Calculated shear modulus, bulk modulus and mean nearest-neighbour distance for crystals that contain oxygen

Calculated shear modulus, bulk modulus and mean nearest-neighbour distance for 14 crystals that contain oxygen (MACE-MPA-0, MACE 0.3.16). The mean atomic mass needs no calculation beyond the formula.

| crystal | structure | shear modulus (GPa) | mean atomic mass (u) | bulk modulus (GPa) | mean nearest-neighbour distance (Å) |
|---|---|---|---|---|---|
| Si2GeCO8 | C2 | 41.5 | 22 | 34 | 1.55 |
| Na2La2Sb2O | Imm2 | 25.0 | 83 | 48 | 2.71 |
| LaYH2O4 | P-1 | 44.4 | 37 | 97 | 1.64 |
| WGeO5 | Pm | 68.5 | 48 | 110 | 1.89 |
| K2NbBiO6 | Fm-3m | 84.8 | 48 | 122 | 2.21 |
| Lu2YAlO6 | R32 | 35.4 | 56 | 126 | 1.99 |
| GdTiSO2 | P4/mmm | 41.2 | 54 | 132 | 2.20 |
| Gd2AlGaO6 | Cm | 58.8 | 51 | 140 | 1.96 |
| BaSc2HfO6 | Pmc2_1 | 60.9 | 50 | 146 | 2.15 |
| WSeO6 | Fm-3m | 114.2 | 45 | 176 | 1.81 |
| MnGeO4 | Cmmm | 107.9 | 32 | 181 | 1.91 |
| LiAl5O8 | Pmna | 118.6 | 19 | 200 | 1.84 |
| TiIrO4 | P2_1/c | 98.5 | 51 | 248 | 2.01 |
| Hf3Nb2O10 | I4/mmm | 96.7 | 59 | 270 | 2.19 |

There is a general tendency here for a higher bulk modulus to go with a higher shear modulus. Lu2YAlO6 goes against this: its bulk modulus is higher than that of LaYH2O4 (126 GPa against 97 GPa), yet its shear modulus of 35.4 GPa is lower than the 44.4 GPa of LaYH2O4. Of all entries, LiAl5O8 shows the highest shear modulus (118.6 GPa) and Na2La2Sb2O the lowest (25.0 GPa).